Crystals of space group Cmmm that contain fluorine: minimum direct gaps

r2SCAN calculations in VASP 6.6.1 supplied the minimum direct gaps of the 8 crystals of space group Cmmm that contain fluorine in the following table. Only the mean atomic mass is not a computed value. It is given by the formula of each crystal.

\begin{tabular}{lrr}
\hline
crystal & minimum direct gap (eV) & mean atomic mass (u) \\
\hline
Y2PF3 & 1.2 & 44.3 \\
Na2YTe2F & 1.7 & 68.2 \\
Na2YSe2F & 2.0 & 52.0 \\
Pb2OF2 & 2.1 & 93.7 \\
Na2YS2F & 2.2 & 36.3 \\
Sr2OF2 & 3.5 & 45.8 \\
Ca2OF2 & 3.8 & 26.8 \\
Tl6SiGeF14 & 3.9 & 72.4 \\
\hline
\end{tabular}

The mean atomic mass and the minimum direct gap show no evident connection here. No crystal in the table exceeds Tl6SiGeF14 in minimum direct gap (3.9 eV), and none falls below Y2PF3 (1.2 eV).